### Calculated band gap and ionisation energy of films with (100) faces that contain germanium

Calculated band gap and ionisation energy are given for 10 films with (100) faces that contain germanium, using LDA as implemented in GPAW 26.7.0.

```
crystal          crystal structure              film  band gap (eV)  ionisation energy (eV)
HfGeO4(100)                   Cmmm             6.5 Å           1.80                   8.360
ZnGeN2(100)                 Pna2_1            10.8 Å           1.11                   5.747
Si2Ge2SnC(100)                Imm2             3.8 Å           0.82                   5.146
GeO2(100)                   rutile             4.4 Å           2.61                   8.866
Ti2Ni2SiGe(100)             Pmn2_1             3.6 Å           0.15                   4.731
MgGeN2(100)                 Pna2_1            13.7 Å           1.49                   5.113
Ge(100)                     I4/mmm  10.3 Å, H-capped           0.63                   4.611
Si2Ge3C(100)                  Imm2             3.6 Å           0.81                   5.203
Si2GeC(100)                 Pmn2_1             8.4 Å           0.34                   4.998
Si3Ge(100)                    C2/m  12.6 Å, H-capped           0.74                   4.763
```

The data show a tendency for ionisation energy to be higher where band gap is larger. For MgGeN2(100) and Si2Ge3C(100), the trend is reversed: 1.49 eV against 0.81 eV in band gap, but 5.113 eV against 5.203 eV in ionisation energy, so the ionisation energy of MgGeN2(100) is lower. The largest band gap in the table belongs to GeO2(100) (2.61 eV), the smallest to Ti2Ni2SiGe(100) (0.15 eV). Crystals that contain silicon (5 in total) have a mean band gap of 0.57 eV, against 1.53 eV for the others.